Density of states near the Fermi level and Fermi velocity of crystals of two elements

This table gives density of states near the Fermi level and Fermi velocity for 13 crystals of two elements, all values calculated with PW91 in FLEUR MaX-R8.1. Before these calculations, the structures were relaxed with r2SCAN.

| crystal | structure | DOS within 0.2 eV of the Fermi level (states/eV per atom) | mean Fermi velocity (×10⁵ m/s) |
|---|---|---|---|
| ZrCl2 | fluorite | 1.9 | 1.4 |
| WN | zinc blende | 0.9 | 4.8 |
| TiGe2 | I4/mmm | 0.9 | 4.2 |
| TaGe | zinc blende | 0.8 | 3.8 |
| NbN | zinc blende | 0.7 | 3.6 |
| WN | wurtzite | 0.7 | 3.9 |
| ZrF2 | I4/mmm | 0.7 | 2.7 |
| WN | rock salt | 0.7 | 8.1 |
| MoN | NiAs type | 0.5 | 6.8 |
| SrGe2 | P6/mmm | 0.4 | 7.2 |
| AlP2 | P6/mmm | 0.4 | 11.7 |
| AlPd | CsCl type | 0.3 | 10.5 |
| GePb | zinc blende | 0.2 | 8.2 |

The Fermi velocity broadly runs against the density of states near the Fermi level: crystals whose density of states near the Fermi level is higher mostly have a lower Fermi velocity. Although the density of states near the Fermi level of WN (zinc blende) is higher than that of NbN (0.9 states/eV per atom against 0.7 states/eV per atom), its Fermi velocity is higher (4.8 ×10⁵ m/s against 3.6 ×10⁵ m/s). Of the crystals listed, ZrCl2 has the highest density of states near the Fermi level (1.9 states/eV per atom) and GePb the lowest density of states near the Fermi level (0.2 states/eV per atom).